### Table: density of states near the Fermi level, distance to the site's neighbours and change in volume per atom for point defects in crystals that contain aluminium

The table lists density of states near the Fermi level, distance to the site's neighbours and change in volume per atom for 10 point defects in crystals that contain aluminium, calculated with PBEsol in GPAW 26.7.0.

```
crystal	crystal structure	defect	DOS within 0.4 eV of the Fermi level (states/eV per atom)	mean distance to neighbours (Å)	change in volume (%)
Al8CuPt3	Cmmm	Pb-doped, cell of 24 atoms	0.367	2.6661	2.8
Al2Cu	CdI2 type	5.56% Zn	0.275	2.7470	-0.4
AlRu	CsCl type	Cd-doped, cell of 32 atoms	0.812	2.6402	1.3
BaAl4	I4/mmm	K-doped, cell of 25 atoms	0.280	3.5291	-0.5
Nb4AlC3	P6_3/mmc	16.7% Ga	0.290	2.9893	-0.1
NbAlRu2	Heusler	Zn-doped, cell of 32 atoms	0.271	2.6711	-0.1
Al5Mo3	Pmmm	16.7% Nb	0.625	2.8141	1.2
Ti3Nb3Al2C4	P-3m1	16.7% In	0.308	3.0066	0.9
AlNi	Cmmm	25% Mn, +1.6% biaxial strain in the (110) plane	0.394	2.4999	0.2
Ti3Al11W2	P4mm	9.09% Sn	0.472	2.8658	2.7
```

The density of states near the Fermi level is highest for Cd-doped AlRu, at 0.812 states/eV per atom, and lowest for Zn-doped NbAlRu2, at 0.271 states/eV per atom. As a rule, where the density of states near the Fermi level is higher, the change in volume per atom is larger too.

Not every pair follows the rule. The density of states near the Fermi level of Al5Mo3 with 16.7% Nb is higher than that of Pb-doped Al8CuPt3, 0.625 states/eV per atom against 0.367 states/eV per atom, yet its change in volume per atom, 1.2 %, is smaller than that of Pb-doped Al8CuPt3, 2.8 %. Averaged over the 3 crystals that contain niobium, the density of states near the Fermi level is 0.290 states/eV per atom. The others average 0.461 states/eV per atom.